Here are the formation energy, volume per atom and density of 14 crystals that contain phosphorus, as obtained from SevenNet-l3i5 calculations with SevenNet. Keep in mind that these calculations say nothing about whether each crystal can be made. Some of them exist only on paper.

```
crystal             formation energy (eV/atom)  volume per atom (Å³)  density (g/cm³)
Ta6P5C (P2/m)                          -0.6749                 15.47            11.21
WP2 (Cmc2_1)                           -0.4148                 14.92             9.12
TaNbMo2P4 (P3m1)                       -0.8656                 15.38             7.96
FeCoP (Pnma)                           -0.5812                 10.81             7.46
In3As2P (I-4m2)                        -0.2332                 28.60             5.08
Ga4As3P (P-43m)                        -0.3676                 22.90             4.84
Al2In2Sb3P (Pmm2)                      -0.1946                 30.41             4.64
Ga2AsP (I-42d)                         -0.3878                 22.14             4.60
AlGa6As4P3 (R3m)                       -0.3942                 22.43             4.43
Mg3Ag2P2S (P4/mmm)                     -0.5158                 17.94             4.43
Ga3In2P5 (C2)                          -0.3401                 22.95             4.30
AlIn2B2P5 (Cm)                         -0.1836                 17.44             4.12
AlGa2InAsP3 (Cm)                       -0.3923                 22.74             4.10
Al2AsP (Ima2)                          -0.5729                 22.01             3.01
```

There is a tendency for the volume per atom to be larger where the formation energy is higher. AlIn2B2P5 has a higher formation energy than AlGa2InAsP3 (-0.1836 eV/atom vs. -0.3923 eV/atom), yet the volume per atom of AlIn2B2P5 is smaller: 17.44 Å³ vs. 22.74 Å³.